Calculated with r2SCAN in the unnamed code, the maximum atomic spin moment and maximum gap near the Fermi level of 20 point defects in crystals that contain nitrogen are summarized in the following table. Prior to these calculations, all structures were relaxed with PBE.

| crystal | crystal structure | defect | max. spin moment of an atom (μB) | max. gap near the Fermi level (eV) |
|---|---|---|---|---|
| Si3Ge2SnN8 | Pm | Ge vacancy (site 1 of 2), cell of 27 atoms | 0.739 | 1.244 |
| Ti2N2O | Cmc2_1 | N vacancy, cell of 29 atoms | 0.132 | 1.065 |
| Ca2Mg4AsN3 | Cm | As vacancy, cell of 49 atoms | 0.031 | 0.507 |
| Si3Ge3N8 | Cc | C-doped, cell of 28 atoms | 0.467 | 2.039 |
| ScIn2N3 | Cmc2_1 | Sc vacancy, cell of 23 atoms | 0.629 | 0.255 |
| Y2AlGa2InN6 | P1 | Y vacancy (site 1 of 2), cell of 35 atoms | 0.615 | 1.204 |
| ZrTiN2O | Cc | N vacancy (site 1 of 2), cell of 29 atoms | 0.302 | 1.096 |
| Sc3AlGa2N6 | Cm | C-doped, cell of 36 atoms | 0.370 | 1.654 |
| AlGa2B2N5 | Imm2 | C-doped, cell of 50 atoms | 0.299 | 2.148 |
| ZnAl6SiN8 | Pm | N vacancy (site 6 of 6), cell of 31 atoms | 0.083 | 2.218 |
| Si9Ge3N16 | P1 | N vacancy (site 5 of 16), cell of 27 atoms | 0.104 | 1.478 |
| AlGaIn4N6 | Cm | N interstitial, cell of 37 atoms | 0.279 | 0.312 |
| TiPN3 | Amm2 | C-doped, cell of 30 atoms | 0.293 | 0.590 |
| Mg3BN3 | P6_3/mmc | Si-doped, cell of 56 atoms | 0.125 | 0.672 |
| BaSrCa2N2Cl2 | R3m | Se-doped, cell of 32 atoms | 0.299 | 2.128 |
| YGa9In2N12 | P1 | Ga vacancy (site 4 of 9), cell of 23 atoms | 0.605 | 0.516 |
| AlGaIn2N4 | Pm | C-doped, cell of 32 atoms | 0.277 | 0.903 |
| Y2Sc3InN6 | Pm | Y vacancy (site 1 of 2), cell of 35 atoms | 0.146 | 2.122 |
| YSc2Al3N6 | Cm | Al vacancy (6-fold site), cell of 23 atoms | 0.254 | 0.943 |
| Y2Al2GaInN6 | P1 | N vacancy (site 1 of 6), cell of 35 atoms | 0.065 | 1.838 |

At 2.218 eV, the maximum gap near the Fermi level of the N vacancy in ZnAl6SiN8 is the largest in the table. That of the Sc vacancy in ScIn2N3, 0.255 eV, is the smallest. No clear relation between maximum gap near the Fermi level and maximum atomic spin moment is apparent in this table. Although their maximum gaps near the Fermi level are almost equal, 0.507 eV for the As vacancy in Ca2Mg4AsN3 and 0.516 eV for the Ga vacancy in YGa9In2N12, the maximum atomic spin moments differ markedly: 0.031 μB against 0.605 μB. For the 4 entries that contain silicon, the mean maximum gap near the Fermi level is 1.745 eV, against 1.122 eV for the others.